**Table of Fermi velocity and density of states near the Fermi level for crystals of two elements**

We calculate the Fermi velocity and density of states near the Fermi level of 12 crystals of two elements with WC in FLEUR MaX-R8.1, and the table below gives the results. These calculations start from structures that we relax beforehand with PBE. We take the mean atomic mass from the formula, not from the calculations.

| crystal | structure | mean Fermi velocity (×10⁵ m/s) | mean atomic mass (u) | DOS within 0.2 eV of the Fermi level (states/eV per atom) |
|---|---|---|---|---|
| TiV | R-3m | 3.3 | 49 | 1.7 |
| TiW | Cmmm | 4.0 | 116 | 1.4 |
| LaY | R-3m | 3.3 | 114 | 1.3 |
| Mn3Pt | Cu3Au type | 3.6 | 90 | 1.2 |
| YZn | CsCl type | 3.0 | 77 | 1.2 |
| TaW | R-3m | 5.6 | 182 | 0.9 |
| TiH | P4_2/mmc | 2.4 | 24 | 0.6 |
| HfGe | P-3m1 | 4.3 | 126 | 0.6 |
| MoH | P4_2/mmc | 4.9 | 48 | 0.6 |
| In2Pt | antifluorite | 10.9 | 142 | 0.4 |
| LiPb | CsCl type | 13.6 | 107 | 0.4 |
| Mg2Pt | antifluorite | 9.7 | 81 | 0.3 |

The density of states near the Fermi level ranges from 0.3 states/eV per atom for Mg2Pt to 1.7 states/eV per atom for TiV. We see Fermi velocity and density of states near the Fermi level move in opposite directions in most rows: a crystal with a higher Fermi velocity usually has a lower density of states near the Fermi level. TiW and TiH go against this tendency. The Fermi velocity of TiW is higher (4.0 ×10⁵ m/s against 2.4 ×10⁵ m/s), yet its density of states near the Fermi level is higher (1.4 states/eV per atom against 0.6 states/eV per atom). The mean density of states near the Fermi level comes to 1.2 states/eV per atom for the 3 crystals that contain titanium and to 0.8 states/eV per atom for the others.